This table gathers band gap and maximum atomic spin moment for 6 crystals of space group P4/nmm that contain antimony. All of them came from PBEsol calculations run in Quantum ESPRESSO.

| crystal | band gap (eV) | max. spin moment of an atom (μB) |
|---|---|---|
| CsVSb | 0.0 | 0.700 |
| NaMnSb | 0.3 | 3.596 |
| CsMnSb | 0.6 | 3.808 |
| KMnSb | 0.6 | 3.754 |
| RbMnSb | 0.7 | 3.808 |
| MnFeSb | 0.0 | 3.049 |

Crystals with a larger maximum atomic spin moment mostly had a larger band gap as well. Down the group, the band gap followed no single direction, as the series NaMnSb 0.3 eV, KMnSb 0.6 eV, RbMnSb 0.7 eV, CsMnSb 0.6 eV shows.